# Table of volume per atom, effective electron mass and density for crystals that contain titanium

Below are 9 crystals that contain titanium with their volume per atom, effective electron mass and density. I computed every value in the unnamed plane-wave code at the PBEsol level.

\begin{tabular}{lrrrr}
\hline
crystal & structure & volume per atom (Å³) & electron mass (mₑ) & density (g/cm³) \\
\hline
ZrTiCo2Sb2 & P-4m2 & 17.3 & 1.875 & 7.984 \\
Sr4Zr2HfTiO12 & P4/m & 13.2 & 0.744 & 6.002 \\
BaSrHfTiO6 & Pmmm & 13.1 & 0.614 & 6.928 \\
LaTiNO2 & Pmma & 12.1 & 0.439 & 6.412 \\
TiSi3C4 & P3m1 & 11.0 & 0.438 & 3.412 \\
ZrTiSnPbO6 & R3m & 13.3 & 1.572 & 6.995 \\
TiSi2Ge3N8 & Pm & 11.9 & 1.401 & 4.308 \\
SrCaTi2O6 & P4/mmm & 11.6 & 0.534 & 4.590 \\
Sr2HfTiO6 & Amm2 & 13.0 & 2.923 & 6.360 \\
\hline
\end{tabular}

On the whole, a larger volume per atom goes with a higher density in this table. Against this tendency, the density of Sr4Zr2HfTiO12 (6.002 g/cm³) is lower than that of LaTiNO2 (6.412 g/cm³), although Sr4Zr2HfTiO12 has a larger volume per atom (13.2 Å³ against 12.1 Å³). The density of a crystal follows from two numbers: the mean atomic mass and the volume per atom. Dividing the first (in u) by the second (in Å³) and multiplying by 1.6605 gives g/cm³. For LaTiNO2 I get a volume per atom of 12.1 Å³ and for TiSi2Ge3N8 one of 11.9 Å³, nearly the same. The density, however, is 6.412 g/cm³ for LaTiNO2 and 4.308 g/cm³ for TiSi2Ge3N8. The 3 crystals that contain zirconium have a mean density of 6.994 g/cm³, the others one of 5.335 g/cm³. The density ranges from 3.412 g/cm³ for TiSi3C4 up to 7.984 g/cm³ for ZrTiCo2Sb2.